# Calculated work function and surface energy for films with (001) faces

The table below lists the work function and surface energy of 19 films with (001) faces, all of which I calculated with PBE in ABINIT.

```
crystal       crystal structure    film  work function (eV)  surface energy (J/m²)
V4GaS8(001)               F-43m   9.8 Å               5.074                    0.3
VO2(001)               P4_2/mnm   4.3 Å               4.919                    1.4
ReP3(001)                  Pnma  10.3 Å               4.849                    1.8
Te(001)                   Pm-3m  12.8 Å               4.715                    0.1
GaN(001)              rock salt   6.4 Å               4.665                    0.8
WSi2(001)                I4/mmm  15.7 Å               4.546                    2.5
TaW2Si6(001)               Fmmm   6.9 Å               4.476                    2.2
MoSi2(001)               I4/mmm  15.7 Å               4.472                    2.3
ScP(001)              rock salt  10.6 Å               4.353                    0.7
WMo2Si6(001)               C222   6.6 Å               4.301                    2.0
W2MoSi6(001)               C222  19.9 Å               4.284                    2.0
ZrC(001)              rock salt  11.8 Å               4.086                    1.6
AlCo2Bi(001)               P2_1  10.0 Å               4.055                    0.8
MoO2(001)              P4_2/mnm   8.0 Å               4.036                    1.2
Zr(001)                     fcc   4.5 Å               3.995                    1.3
Zr2Ag(001)               I4/mmm   6.1 Å               3.727                    2.3
Ta(001)                     bcc   5.0 Å               3.720                    2.5
Sr(001)                     fcc  18.0 Å               2.480                    0.3
ZrN(001)              rock salt   9.2 Å               2.183                    1.4
```

In this table the surface energy and the work function show no clear relation. The largest work function in the table belongs to V4GaS8(001) (5.074 eV), the smallest to ZrN(001) (2.183 eV).